Band gaps of crystals that contain selenium: Calculated Values

Calculated with r2SCAN+rVV10 in VASP 6.6.1, the band gaps of 7 crystals that contain selenium are collected in the table below. All calculations use structures previously relaxed with rVV10. Of the quantities shown, the mean atomic mass is the one set by the formula alone.

\begin{tabular}{lrrr}
\hline
crystal & structure & mean atomic mass (u) & band gap (eV) \\
\hline
Pt2SeS3 & P3m1 & 94.2 & 0.2 \\
Cd2TeSe & P4mm & 107.8 & 0.0 \\
NbPtSe4 & P2/m & 100.6 & 0.0 \\
WTeSe & P-3m1 & 130.1 & 0.7 \\
TiPtSe4 & P2/m & 93.1 & 0.0 \\
WTeSe & P6\_3mc & 130.1 & 0.9 \\
HfSe2 & CdI2 type & 112.1 & 0.8 \\
\hline
\end{tabular}

In most pairs, the crystal with the larger band gap also has the higher mean atomic mass. Compare Pt2SeS3 with Cd2TeSe: the band gap is 0.2 eV against 0.0 eV, while the mean atomic mass is 94.2 u against 107.8 u, so Pt2SeS3 has the lower mean atomic mass despite the larger band gap. The 3 crystals that contain platinum have a mean band gap of 0.1 eV, the others one of 0.6 eV.